Below are the Fermi velocities of 9 crystals that contain tungsten. They were calculated with ABINIT 10.8.3, using PBE. Unlike the other columns, the mean atomic mass was obtained from the formula alone.

```
crystal,structure,mean atomic mass (u),mean Fermi velocity (×10⁵ m/s)
WN,NiAs type,98.92,8.0
TaW2,Fmmm,182.88,7.5
WMoN2,P-3m1,76.95,7.2
WMo,R-3m,139.90,6.7
TiWSi2,P-6m2,71.97,4.4
TaPtIrW,Pmm2,188.02,4.1
HfAlWC,R3m,100.33,3.9
Al2W,antifluorite,79.27,3.8
VWSb2,P-3m1,119.58,3.0
```

In these results, mean atomic mass and Fermi velocity did not appear to be related in any clear way.